Crystals that contain tin, calculated elastic constant C12, shear modulus, volume per atom and formation energy

Set: 9 crystals that contain tin. Quantities: elastic constant C12, shear modulus, volume per atom and formation energy. Source: r2SCAN+rVV10 calculations in the unnamed plane-wave code.

| crystal | structure | C12 (GPa) | shear modulus (GPa) | volume per atom (Å³) | formation energy (eV/atom) |
|---|---|---|---|---|---|
| SiSnS4 | P-4m2 | -2.35 | 18 | 23.276 | -0.58 |
| Sn3I5Br | P3m1 | 11.43 | 7 | 39.647 | -0.83 |
| Sn3TeSeS | P3m1 | 25.00 | 18 | 27.654 | -0.39 |
| Ca3SnO | Pm-3m | 30.68 | 53 | 22.096 | -1.85 |
| Yb3SnO | Pm-3m | 36.41 | 56 | 21.157 | -1.84 |
| CdSn2Se2S | P3m1 | 44.78 | 25 | 24.588 | -0.52 |
| PtSnS4 | P-3m1 | 47.23 | 27 | 20.958 | -0.55 |
| Mg3SnO | Pm-3m | 48.61 | 55 | 16.277 | -1.17 |
| MgZnSn2O6 | R3 | 146.71 | 71 | 11.246 | -2.09 |

Top of the range in shear modulus: MgZnSn2O6, 71 GPa. Bottom: Sn3I5Br, 7 GPa. In most cases, where the shear modulus is higher, the volume per atom is smaller.

The trend fails for Ca3SnO against PtSnS4. Shear modulus: 53 GPa and 27 GPa. Volume per atom: 22.096 Å³ and 20.958 Å³. The volume per atom of Ca3SnO is larger despite the higher shear modulus. Group 1: the 4 crystals that contain oxygen, mean shear modulus 59 GPa. Group 2: all others, mean shear modulus 19 GPa.